This report covers 16 sheets that contain tungsten. Their layer spacing and mean nearest-neighbour distance were obtained from PET-OMat-S+D3(BJ) calculations carried out with UPET.

| crystal | form | layer spacing (Å) | mean nearest-neighbour distance (Å) |
|---|---|---|---|
| W2Mo2Te3S5 | 2 layers | 6.85 | 2.48 |
| WMoTe2Se2 | 2 layers | 6.77 | 2.61 |
| W2TeSe3 | 2 layers | 6.64 | 2.57 |
| WMoTeSe3 | 2 layers | 6.60 | 2.56 |
| WTeSe | 3 layers | 6.57 | 2.61 |
| WSe2 | 4 layers | 6.45 | 2.54 |
| WMoSe4 | 3 layers | 6.42 | 2.53 |
| WTeS | 4 layers | 6.41 | 2.52 |
| W2MoSe3S3 | 2 layers | 6.35 | 2.44 |
| W2SeS3 | 2 layers | 6.28 | 2.43 |
| WSeS | 4 layers | 6.25 | 2.45 |
| WMoSeS3 | 2 layers | 6.23 | 2.42 |
| WS2 | 5 layers | 6.14 | 2.41 |
| WMo2S6 | 2 layers | 6.13 | 2.40 |
| WS3 | 2 layers | 5.47 | 2.23 |
| WMoO4 | 2 layers | 5.06 | 2.05 |

The layer spacing and the mean nearest-neighbour distance broadly move together here. Where the layer spacing is larger, the mean nearest-neighbour distance is mostly larger too. The tendency does not hold for W2Mo2Te3S5 and WTeSe. The layer spacing of W2Mo2Te3S5 is larger, 6.85 Å compared with 6.57 Å, but its mean nearest-neighbour distance, 2.48 Å, is smaller than that of WTeSe, 2.61 Å. The mean layer spacing is 6.64 Å among the 6 crystals that contain tellurium and 6.08 Å among the rest.